# Crystals of space group P-43m that contain selenium compared by volume per atom and density

We calculated the volume per atom and density for 9 crystals of space group P-43m that contain selenium with PET-MAD-S 1.6 in UPET, and the results are listed below. The mean atomic mass is worked out from the formula, not from the calculations.

| crystal | mean atomic mass (u) | volume per atom (Å³) | density (g/cm³) |
|---|---|---|---|
| Hg4Se3S | 133.92 | 28.85 | 7.7 |
| CdHg3Se4 | 128.76 | 29.55 | 7.2 |
| Cd4Se3S | 89.83 | 27.92 | 5.3 |
| Zn4TeSe3 | 78.25 | 24.13 | 5.4 |
| Na3Ag5Se4 | 77.02 | 22.83 | 5.6 |
| NbCu3Se4 | 74.93 | 22.78 | 5.5 |
| Na5Ag3Se4 | 62.87 | 23.70 | 4.4 |
| Be4Te3Se | 62.23 | 21.22 | 4.9 |
| Be4TeSe3 | 50.07 | 18.52 | 4.5 |

Of all the crystals in the table, CdHg3Se4 has the largest volume per atom, 29.55 Å³, and Be4TeSe3 has the smallest, 18.52 Å³. There is a tendency here: a larger volume per atom usually goes along with a higher mean atomic mass. The trend is not followed by CdHg3Se4 and Hg4Se3S. The volume per atom of CdHg3Se4 is larger (29.55 Å³, against 28.85 Å³ for Hg4Se3S), while the mean atomic mass of CdHg3Se4, at 128.76 u, is lower than the 133.92 u of Hg4Se3S. On average, the volume per atom is 21.29 Å³ for the 3 crystals that contain tellurium and 25.94 Å³ for the remaining ones.